For 19 germanium-doped crystals that contain arsenic I ran PET-OMAD-S calculations in UPET 0.3.1 to get the distance to the site's neighbours and substitution energy. The values are in the table.

| crystal | crystal structure | defect | mean distance to neighbours (Å) | substitution energy (eV) |
|---|---|---|---|---|
| Al2Ga3SbAs4 | R3m | Ge-doped, cell of 30 atoms | 2.4885 | 0.886 |
| Al2In3SbAs4 | Cm | Ge-doped, cell of 30 atoms | 2.4887 | 0.670 |
| In8As5N3 | I-4m2 | Ge-doped, cell of 32 atoms | 2.6013 | 0.987 |
| AlGa2SbAs2 | Pmn2_1 | Ge-doped, cell of 24 atoms | 2.4423 | 0.552 |
| TaNbAsP | Imm2 | Ge-doped, cell of 36 atoms | 2.5997 | 0.699 |
| NaMgAs | P4/nmm | Ge-doped, cell of 24 atoms | 2.9482 | 1.817 |
| AlIn2Sb2As | Imm2 | Ge-doped, −4.5% biaxial strain in the (001) plane, cell of 30 atoms | 2.5869 | 0.921 |
| AlGa2As2N | Imm2 | Ge-doped, cell of 30 atoms | 2.3739 | 1.022 |
| GaAs | zinc blende | Ge-doped, cell of 32 atoms | 2.4059 | 0.963 |
| AlInAs2 | R3m | Ge-doped, −1.2% biaxial strain in the (0001) plane, cell of 28 atoms | 2.4596 | 0.443 |
| Ca2AlCd2As | P-6 | Ge-doped, cell of 36 atoms | 2.9240 | 0.417 |
| Ga3AlAs4 | Cm | Ge-doped, cell of 32 atoms | 2.4617 | 0.994 |
| In3SbAs2 | Pm | Ge-doped, cell of 24 atoms | 2.6029 | 0.677 |
| Ga3Sb2As | P3m1 | Ge-doped, +3% biaxial strain in the (0001) plane, cell of 24 atoms | 2.4640 | 0.584 |
| Ba7Ga4As9 | Pmmn | Ge-doped, cell of 40 atoms | 2.4595 | 1.388 |
| Ga2CuAsSe2 | I-4m2 | Ge-doped, cell of 54 atoms | 2.3783 | 0.674 |
| Al4BSbAs4 | Cm | Ge-doped, cell of 30 atoms | 2.5327 | 0.708 |
| AlGaSbAs | R3m | Ge-doped, +0.8% biaxial strain in the (0001) plane, cell of 28 atoms | 2.4880 | 1.023 |
| MgSnAs2 | R3m | Ge-doped, cell of 28 atoms | 2.5946 | 1.665 |

There is no clear trend linking the distance to the site's neighbours to the substitution energy across these rows.

These are neutral defects, and their energies assume atoms are exchanged with the pure elements.